Table of minimum optical phonon frequency, volume per atom, formation energy and elastic constant C11 for crystals of space group I-4m2

The table lists the minimum optical phonon frequency, volume per atom, formation energy and elastic constant C11 of 14 crystals of space group I-4m2, as calculated with PET-MAD-S 1.6 in UPET.

```json
[
  {"crystal": "RbMg2AsS", "min. optical phonon at Γ (cm⁻¹)": 45.16, "volume per atom (Å³)": 30.420, "formation energy (eV/atom)": -0.993, "C11 (GPa)": 48.1},
  {"crystal": "KGaF4", "min. optical phonon at Γ (cm⁻¹)": -36.02, "volume per atom (Å³)": 15.697, "formation energy (eV/atom)": -2.926, "C11 (GPa)": 56.2},
  {"crystal": "YInMoSiS8", "min. optical phonon at Γ (cm⁻¹)": -44.29, "volume per atom (Å³)": 24.351, "formation energy (eV/atom)": -0.842, "C11 (GPa)": 64.9},
  {"crystal": "GaIn2As2P", "min. optical phonon at Γ (cm⁻¹)": 62.58, "volume per atom (Å³)": 25.629, "formation energy (eV/atom)": -0.386, "C11 (GPa)": 107.3},
  {"crystal": "AlIn4As3P2", "min. optical phonon at Γ (cm⁻¹)": 46.75, "volume per atom (Å³)": 26.155, "formation energy (eV/atom)": -0.418, "C11 (GPa)": 108.0},
  {"crystal": "Al3SbAs2", "min. optical phonon at Γ (cm⁻¹)": 74.91, "volume per atom (Å³)": 25.028, "formation energy (eV/atom)": -0.469, "C11 (GPa)": 112.5},
  {"crystal": "InB2Sb2As", "min. optical phonon at Γ (cm⁻¹)": 37.43, "volume per atom (Å³)": 21.974, "formation energy (eV/atom)": 0.234, "C11 (GPa)": 122.3},
  {"crystal": "GaIn2As2N", "min. optical phonon at Γ (cm⁻¹)": 60.88, "volume per atom (Å³)": 21.781, "formation energy (eV/atom)": -0.182, "C11 (GPa)": 139.6},
  {"crystal": "TiBN2Cl", "min. optical phonon at Γ (cm⁻¹)": 119.56, "volume per atom (Å³)": 12.122, "formation energy (eV/atom)": -1.035, "C11 (GPa)": 140.4},
  {"crystal": "HfBN2Cl", "min. optical phonon at Γ (cm⁻¹)": 150.61, "volume per atom (Å³)": 13.564, "formation energy (eV/atom)": -1.385, "C11 (GPa)": 156.2},
  {"crystal": "ZrBN2Cl", "min. optical phonon at Γ (cm⁻¹)": 160.70, "volume per atom (Å³)": 13.835, "formation energy (eV/atom)": -1.384, "C11 (GPa)": 172.4},
  {"crystal": "CaMgNF", "min. optical phonon at Γ (cm⁻¹)": 37.53, "volume per atom (Å³)": 13.352, "formation energy (eV/atom)": -2.057, "C11 (GPa)": 178.9},
  {"crystal": "YSc2InN4", "min. optical phonon at Γ (cm⁻¹)": 149.34, "volume per atom (Å³)": 12.564, "formation energy (eV/atom)": -1.555, "C11 (GPa)": 330.4},
  {"crystal": "TiMoN", "min. optical phonon at Γ (cm⁻¹)": 197.44, "volume per atom (Å³)": 11.967, "formation energy (eV/atom)": -0.961, "C11 (GPa)": 484.6}
]
```

The highest minimum optical phonon frequency in the table is found for TiMoN (197.44 cm⁻¹), the lowest for YInMoSiS8 (-44.29 cm⁻¹). Crystals with a higher elastic constant C11 tend to have a higher minimum optical phonon frequency as well. An exception is CaMgNF: its elastic constant C11 is higher than that of Al3SbAs2 (178.9 GPa against 112.5 GPa), yet its minimum optical phonon frequency is lower (37.53 cm⁻¹ against 74.91 cm⁻¹). The 7 crystals that contain nitrogen have a mean minimum optical phonon frequency of 125.15 cm⁻¹, the others one of 26.65 cm⁻¹. The series TiBN2Cl 119.56 cm⁻¹, ZrBN2Cl 160.70 cm⁻¹, HfBN2Cl 150.61 cm⁻¹ follows one element down its group, yet the minimum optical phonon frequency does not move in one direction.

Negative entries among the phonon frequencies stand for imaginary modes, which show that the structure is unstable in this form.